### Screening results: lattice parameter a, Debye temperature and Poisson's ratio for crystals with the bcc structure

For this screening we calculated the lattice parameter a, Debye temperature and Poisson's ratio of 8 crystals with the bcc structure using LDA as implemented in Quantum ESPRESSO, and the results are collected in the table.

\begin{tabular}{lrrr}
\hline
crystal & a (Å) & elastic Debye temperature (K) & Poisson's ratio \\
\hline
Tl & 3.787 & 90 & 0.41 \\
Ta & 3.252 & 263 & 0.35 \\
Nb & 3.246 & 190 & 0.45 \\
W & 3.132 & 380 & 0.29 \\
Mo & 3.110 & 477 & 0.30 \\
V & 2.927 & 284 & 0.44 \\
Cr & 2.790 & 626 & 0.30 \\
Fe & 2.752 & 552 & 0.30 \\
\hline
\end{tabular}

The Poisson's ratio spans from 0.29 for W up to 0.45 for Nb. As a rule, though not without exceptions, a crystal with a higher Poisson's ratio in this table has a lower Debye temperature. Not every crystal fits, though. Cr has a Poisson's ratio of 0.30 against 0.29 for W, but its Debye temperature, at 626 K, is higher than the 380 K of W.